# Point defects in crystals that contain oxygen and their maximum atomic spin moment and gap between filled and empty levels

We calculated the maximum atomic spin moment and gap between filled and empty levels of 13 point defects in crystals that contain oxygen with DD-RSH-CAM, using the unnamed code, and the results are listed below. The crystal structures had been relaxed with r2SCAN before these calculations.

```
crystal  crystal structure                        defect  max. spin moment of an atom (μB)  gap between filled and empty levels (eV)
HfNb3O6                R-3    Ta-doped, cell of 40 atoms                              0.07                                     0.856
Ta2O5                 Pmmn                      12.5% Sn                              0.09                                     0.000
BaO2                I4/mmm    Si-doped, cell of 24 atoms                              0.18                                     2.866
Al2O3                 C2/m    Pb-doped, cell of 40 atoms                              0.20                                     3.125
SiO2                 I-42d    Ga-doped, cell of 48 atoms                              0.22                                     2.303
LaNbO4              I4_1/a    Ge-doped, cell of 48 atoms                              0.25                                     1.119
Sr3V2O8               R-3m                      8.33% In                              0.30                                     2.397
YTaO4                 P2/c    Sn-doped, cell of 24 atoms                              0.44                                     0.921
HfSiO4            I4_1/amd     V-doped, cell of 48 atoms                              0.81                                     5.769
PbTiO3                P4mm     V-doped, cell of 40 atoms                              0.83                                     3.919
Ni2SiO4             spinel    Nb-doped, cell of 28 atoms                              1.84                                     1.865
Ca2VO3                C2/m  Ca vacancy, cell of 47 atoms                              2.44                                     1.321
Bi2SeO2             I4/mmm                        10% Ru                              2.63                                     1.018
```

We do not see any clear link between gap between filled and empty levels and maximum atomic spin moment for these crystals.